### Crystals of space group Cm: calculated minimum direct gaps

Using GPAW 26.7.0 with revPBE, we calculated the minimum direct gaps of 14 crystals of space group Cm, and the results are collected in the table. Geometries come from an earlier relaxation with PBEsol. Values of mean atomic mass follow from the formula alone.

| crystal | minimum direct gap (eV) | mean atomic mass (u) |
|---|---|---|
| MgZnSi2O6 | 3.64 | 24.2 |
| HfTi3O8 | 3.08 | 37.5 |
| YAl4GaN6 | 3.04 | 29.2 |
| Al4GaInN6 | 2.40 | 31.4 |
| MgZnSn2O6 | 1.81 | 42.3 |
| Sc3GaInN5 | 1.51 | 38.9 |
| AlGa2InP4 | 1.42 | 50.6 |
| AlGa3As2P2 | 1.41 | 56.0 |
| Ga2AsP | 0.97 | 61.3 |
| Al3SbAsP | 0.95 | 51.4 |
| AlGa2InAs4 | 0.54 | 72.6 |
| GaInAsP | 0.53 | 72.6 |
| Zn2CdO3 | 0.31 | 48.5 |
| In7As3P4 | 0.29 | 82.3 |

Across the table, mean atomic mass mostly falls as minimum direct gap increases, so a larger minimum direct gap tends to mean a lower mean atomic mass. Ga2AsP and Zn2CdO3 run against this tendency: Ga2AsP has the larger minimum direct gap of the two (0.97 eV against 0.31 eV), yet its mean atomic mass is higher (61.3 u against 48.5 u). Among all entries, MgZnSi2O6 shows the largest minimum direct gap (3.64 eV) and In7As3P4 the smallest (0.29 eV). Splitting the table, the 6 crystals that contain arsenic average 0.78 eV in minimum direct gap, while the others average 2.15 eV.